# Calculated density, volume per atom, band gap and density of states near the Fermi level for crystals that contain lead

For 15 crystals that contain lead, we calculated the density, volume per atom, band gap and density of states near the Fermi level with r2SCAN in VASP, and the results are listed in the table.

```json
[
  {"crystal": "Si3Pb2", "structure": "C2/m", "density (g/cm³)": 6.1, "volume per atom (Å³)": 27.00, "band gap (eV)": 0.0, "DOS within 0.2 eV of the Fermi level (states/eV per atom)": 0.07},
  {"crystal": "Pb2BrN", "structure": "R-3m", "density (g/cm³)": 8.8, "volume per atom (Å³)": 23.85, "band gap (eV)": 0.0, "DOS within 0.2 eV of the Fermi level (states/eV per atom)": 0.09},
  {"crystal": "NaPbO2", "structure": "P4/mmm", "density (g/cm³)": 7.9, "volume per atom (Å³)": 13.76, "band gap (eV)": 0.0, "DOS within 0.2 eV of the Fermi level (states/eV per atom)": 0.17},
  {"crystal": "TiPbS3", "structure": "cubic perovskite", "density (g/cm³)": 5.4, "volume per atom (Å³)": 21.57, "band gap (eV)": 0.0, "DOS within 0.2 eV of the Fermi level (states/eV per atom)": 0.21},
  {"crystal": "FePbO2", "structure": "P4/mmm", "density (g/cm³)": 8.7, "volume per atom (Å³)": 14.09, "band gap (eV)": 0.0, "DOS within 0.2 eV of the Fermi level (states/eV per atom)": 0.22},
  {"crystal": "GePb7", "structure": "P-43m", "density (g/cm³)": 8.0, "volume per atom (Å³)": 39.31, "band gap (eV)": 0.0, "DOS within 0.2 eV of the Fermi level (states/eV per atom)": 0.25},
  {"crystal": "Ag2PbPBr", "structure": "Cmmm", "density (g/cm³)": 7.0, "volume per atom (Å³)": 25.33, "band gap (eV)": 0.0, "DOS within 0.2 eV of the Fermi level (states/eV per atom)": 0.29},
  {"crystal": "NbPbS2", "structure": "P6_3/mmc", "density (g/cm³)": 6.9, "volume per atom (Å³)": 22.03, "band gap (eV)": 0.0, "DOS within 0.2 eV of the Fermi level (states/eV per atom)": 0.32},
  {"crystal": "Ca2Au2Pb", "structure": "P4/mbm", "density (g/cm³)": 9.0, "volume per atom (Å³)": 25.05, "band gap (eV)": 0.0, "DOS within 0.2 eV of the Fermi level (states/eV per atom)": 0.38},
  {"crystal": "Mg5Pb", "structure": "R32", "density (g/cm³)": 3.9, "volume per atom (Å³)": 23.35, "band gap (eV)": 0.0, "DOS within 0.2 eV of the Fermi level (states/eV per atom)": 0.40},
  {"crystal": "AuPdPb4", "structure": "I422", "density (g/cm³)": 12.5, "volume per atom (Å³)": 24.98, "band gap (eV)": 0.0, "DOS within 0.2 eV of the Fermi level (states/eV per atom)": 0.42},
  {"crystal": "Li2CdPb", "structure": "P-6m2", "density (g/cm³)": 6.3, "volume per atom (Å³)": 21.90, "band gap (eV)": 0.0, "DOS within 0.2 eV of the Fermi level (states/eV per atom)": 0.43},
  {"crystal": "BaPb5", "structure": "P6/mmm", "density (g/cm³)": 9.7, "volume per atom (Å³)": 33.32, "band gap (eV)": 0.0, "DOS within 0.2 eV of the Fermi level (states/eV per atom)": 0.46},
  {"crystal": "NbSnPb2O6", "structure": "I4/m", "density (g/cm³)": 8.8, "volume per atom (Å³)": 13.64, "band gap (eV)": 0.0, "DOS within 0.2 eV of the Fermi level (states/eV per atom)": 0.57},
  {"crystal": "Nb6GaPb", "structure": "Pm-3", "density (g/cm³)": 9.5, "volume per atom (Å³)": 18.16, "band gap (eV)": 0.0, "DOS within 0.2 eV of the Fermi level (states/eV per atom)": 1.42}
]
```

The volume per atom runs from 13.64 Å³ for NbSnPb2O6 up to 39.31 Å³ for GePb7. Knowing the density of states near the Fermi level of a crystal here tells you little about its volume per atom.